Using PET-OMAD-S as implemented in UPET 0.3.1, we computed the change in volume per atom and distance to the site's neighbours of 9 point defects in crystals that contain nitrogen. The table below summarizes these values.

<table>
<tr><th>crystal</th><th>crystal structure</th><th>defect</th><th>change in volume (%)</th><th>mean distance to neighbours (Å)</th></tr>
<tr><td>Zr6CN5</td><td>C2/m</td><td>20% As</td><td>11.3</td><td>2.56</td></tr>
<tr><td>TaMoN2</td><td>P3m1</td><td>P-doped, cell of 32 atoms</td><td>3.1</td><td>2.33</td></tr>
<tr><td>Ti3CN2</td><td>P-3m1</td><td>Sn-doped, cell of 24 atoms</td><td>3.1</td><td>2.19</td></tr>
<tr><td>Zr4CN3</td><td>R-3m</td><td>8.33% S</td><td>2.8</td><td>2.47</td></tr>
<tr><td>Ta2W4CN5</td><td>Cm</td><td>20% O</td><td>0.9</td><td>2.23</td></tr>
<tr><td>TiMoN2</td><td>P-3m1</td><td>C-doped, cell of 36 atoms</td><td>0.4</td><td>2.14</td></tr>
<tr><td>TiN</td><td>I4/mmm</td><td>6.25% C, −0.75% biaxial strain in the (001) plane</td><td>0.2</td><td>2.07</td></tr>
<tr><td>ZrMoN2</td><td>P-6m2</td><td>C-doped, cell of 36 atoms</td><td>0.1</td><td>2.25</td></tr>
<tr><td>GaAlN2</td><td>P3m1</td><td>B-doped, cell of 36 atoms</td><td>−3.3</td><td>1.65</td></tr>
</table>

Among these crystals, Zr6CN5 with 20% As has the largest change in volume per atom at 11.3 %, while B-doped GaAlN2 has the smallest at −3.3 %. In general, the change in volume per atom is larger where the distance to the site's neighbours is larger, although the trend is not strict. The trend does not hold for C-doped ZrMoN2 and Sn-doped Ti3CN2. Although the distance to the site's neighbours of C-doped ZrMoN2, 2.25 Å, is larger than that of Sn-doped Ti3CN2, 2.19 Å, its change in volume per atom is smaller, at 0.1 % against 3.1 %. For the 4 crystals that contain carbon, the mean change in volume per atom comes to 4.5 %, against 0.1 % for all others.